# Calculated maximum atomic spin moment and gap between filled and empty levels of point defects in crystals that contain yttrium

The table covers 13 point defects in crystals that contain yttrium. Each row gives maximum atomic spin moment and gap between filled and empty levels as calculated with r2SCAN, using VASP.

```
crystal    crystal structure                                      defect  max. spin moment of an atom (μB)  gap between filled and empty levels (eV)
Na3CaYSe4              P-43m                 Y vacancy, cell of 35 atoms                               0.3                                     0.000
Rb2NaYF6               Fm-3m                  Zr-doped, cell of 40 atoms                               0.8                                     0.000
YVO4                  I4_1/a                  Ti-doped, cell of 24 atoms                               0.2                                     0.000
YSc4N5                  C2/m  Sc vacancy (site 2 of 2), cell of 49 atoms                               0.3                                     0.000
LaYAl2O6                 R32                  Zr-doped, cell of 40 atoms                               0.7                                     0.000
LaYTa2O8                  C2                  Zr-doped, cell of 24 atoms                               0.2                                     0.000
YGaO3                   Pnma                  Cd-doped, cell of 40 atoms                               0.2                                     0.051
Y2ScInN4                  Cm                                      25% Ba                               0.3                                     0.058
YTaO4                  I-4m2  O vacancy (next to 2 Ta), cell of 29 atoms                               0.0                                     0.173
YSc3Al2N6                 Cm                                     16.7% C                               0.3                                     0.314
YAlO3                   Pnma                  Pb-doped, cell of 40 atoms                               0.3                                     0.533
YGa2N3                  P3m1                 Y vacancy, cell of 23 atoms                               0.3                                     1.120
YNbO4                   C2/c                                     3.12% N                               0.5                                     1.288
```

Between the maximum atomic spin moment and the gap between filled and empty levels, this table shows no clear relation.